## Calculated density, formation energy and volume per atom of crystals of two elements

The following table holds calculated values. It gives the density, formation energy and volume per atom for 12 crystals of two elements. The calculations used SevenNet-0 in SevenNet. The formula of each crystal gives its mean atomic mass. No calculation is involved in that value.

```
crystal	structure	mean atomic mass (u)	density (g/cm³)	formation energy (eV/atom)	volume per atom (Å³)
IrRu	WC type	146.6	17.08	-0.02	14.3
FePt	WC type	125.5	14.74	-0.10	14.1
Ru11Mo	Pmm2	100.6	11.80	0.00	14.2
ZrAg	P4/nmm	99.5	8.05	-0.11	20.5
ScIn3	Cu3Au type	97.4	6.91	-0.33	23.4
Co3Ir	Pmm2	92.3	13.08	0.04	11.7
Ni3Cu	Cmmm	59.9	8.98	0.07	11.1
SnO2	P4_2/nmc	50.2	6.95	-1.54	12.0
AlCo	NiAs type	43.0	5.55	-0.31	12.8
Al3Ni2	P-3m1	39.7	4.78	-0.63	13.8
TiAl2	Fddd	33.9	3.43	-0.38	16.4
TiO2	Fd-3m	26.6	1.79	-3.04	24.8
```

- Where the formation energy is higher, the density is usually higher too.
- Compare Ni3Cu with IrRu. The formation energy is higher for Ni3Cu (0.07 eV/atom against -0.02 eV/atom). The density is lower for Ni3Cu (8.98 g/cm³ against 17.08 g/cm³). This runs against the tendency.
- Ni3Cu has the highest formation energy in the table, at 0.07 eV/atom. TiO2 has the lowest, at -3.04 eV/atom.